Table of maximum zone-centre phonon frequency without LO shift, mean nearest-neighbour distance, density and heat capacity at 300 K for crystals of three elements

Table 1 lists the maximum zone-centre phonon frequency without LO shift, mean nearest-neighbour distance, density and heat capacity at 300 K of 10 crystals of three elements. I calculated all values with PBEsol in VASP.

| crystal | max. phonon at Γ, no LO shift (cm⁻¹) | mean nearest-neighbour distance (Å) | density (g/cm³) | isobaric heat capacity at 300 K (J/(K·mol of atoms)) |
|---|---|---|---|---|
| Cd3HgSe4 (P-43m) | 183.6 | 2.640 | 6.234 | 24.14 |
| YNbO4 (C2/c) | 800.6 | 1.952 | 5.637 | 19.19 |
| Mg2TeSe (P-4m2) | 292.8 | 2.642 | 3.581 | 23.31 |
| ZnHgS2 (P-4m2) | 298.5 | 2.387 | 6.185 | 23.09 |
| Ti2AlRu (P4/mmm) | 320.7 | 2.682 | 6.281 | 23.70 |
| Si3SnO8 (Pmmm) | 939.0 | 1.806 | 5.099 | 16.07 |
| TaAgO3 (R-3c) | 903.3 | 2.066 | 9.346 | 20.89 |
| AlGaCo2 (Heusler) | 343.0 | 2.451 | 7.856 | 23.00 |
| Sc3AlO (Pm-3m) | 508.4 | 2.351 | 3.608 | 22.33 |
| InNiSn (half-Heusler) | 180.6 | 2.659 | 8.383 | 24.91 |

I observe a general tendency for the heat capacity at 300 K to be lower in crystals whose maximum zone-centre phonon frequency without LO shift is higher, with some exceptions. The trend breaks down for Ti2AlRu relative to Mg2TeSe. Its maximum zone-centre phonon frequency without LO shift is higher, at 320.7 cm⁻¹ against 292.8 cm⁻¹, but its heat capacity at 300 K is higher, at 23.70 J/(K·mol of atoms) against 23.31 J/(K·mol of atoms). The heat capacity at 300 K ranges from 16.07 J/(K·mol of atoms) for Si3SnO8 to 24.91 J/(K·mol of atoms) for InNiSn.